For this exercise we computed the density, volume per atom and formation energy of 14 crystals that contain hafnium with PBE, using the unnamed code, and collected the results in the following table. The mean atomic mass in the table is not a result of the calculations, since it follows directly from the chemical formula.

| crystal | density (g/cm³) | mean atomic mass (u) | volume per atom (Å³) | formation energy (eV/atom) |
|---|---|---|---|---|
| Hf4Co3Ni (Im-3m) | 12.37 | 119 | 15.9 | -0.3843 |
| ScHf3Al12 (P4mm) | 5.43 | 57 | 17.3 | -0.4085 |
| HfTi2NbSi4 (Pmmm) | 6.32 | 60 | 15.8 | -0.4548 |
| HfSn3S8 (P-4m2) | 4.68 | 66 | 23.4 | -0.4593 |
| ZrHfSiGe (Pmma) | 8.25 | 93 | 18.6 | -0.5178 |
| Hf2Si2PBr (P4mm) | 8.02 | 87 | 18.1 | -0.7129 |
| MgHfCu2S4 (P-3m1) | 4.50 | 57 | 21.1 | -0.7721 |
| HfTa2C3 (I4/mmm) | 13.75 | 96 | 11.6 | -0.7765 |
| ZrHf3Si4S4 (I4mm) | 7.11 | 72 | 16.9 | -1.1555 |
| ZrHfCd2O6 (Fm-3m) | 7.00 | 59 | 14.0 | -2.1511 |
| HfSnO4 (I4_1/a) | 8.56 | 60 | 11.7 | -2.4551 |
| HfWO5 (Pmn2_1) | 7.20 | 63 | 14.6 | -2.6077 |
| CaHf2PbO6 (P4/mmm) | 8.19 | 70 | 14.2 | -2.8220 |
| Zr4HfO10 (I4/m) | 6.99 | 47 | 11.1 | -3.3542 |

The density is highest for HfTa2C3, at 13.75 g/cm³, and lowest for MgHfCu2S4, at 4.50 g/cm³. If you plot the density against the mean atomic mass, most points follow a rising trend, so a higher mean atomic mass usually means a higher density. You can see an exception in ZrHf3Si4S4 and HfSnO4: ZrHf3Si4S4 has the higher mean atomic mass of the two, 72 u compared with 60 u, and still its density (7.11 g/cm³) is lower than that of HfSnO4 (8.56 g/cm³). Why is ZrHf3Si4S4 less dense than HfSnO4 despite its heavier atoms? Its atoms each take up 16.9 Å³, whereas those of HfSnO4 need only 11.7 Å³, and since density equals mean atomic mass over volume per atom, that is what decides the comparison. Compare also HfSn3S8 with ZrHfCd2O6. Although HfSn3S8 has the higher mean atomic mass, 66 u as opposed to 59 u, the density of HfSn3S8 is lower: 4.68 g/cm³ against 7.00 g/cm³ for ZrHfCd2O6. For HfSn3S8, the heavier atoms are outweighed by the room they take up, with a volume per atom of 23.4 Å³ against 14.0 Å³ for ZrHfCd2O6. Dividing mass by volume per atom then gives HfSn3S8 the lower density. The 3 crystals that contain sulfur have a mean density of 5.43 g/cm³, while the others average 8.37 g/cm³.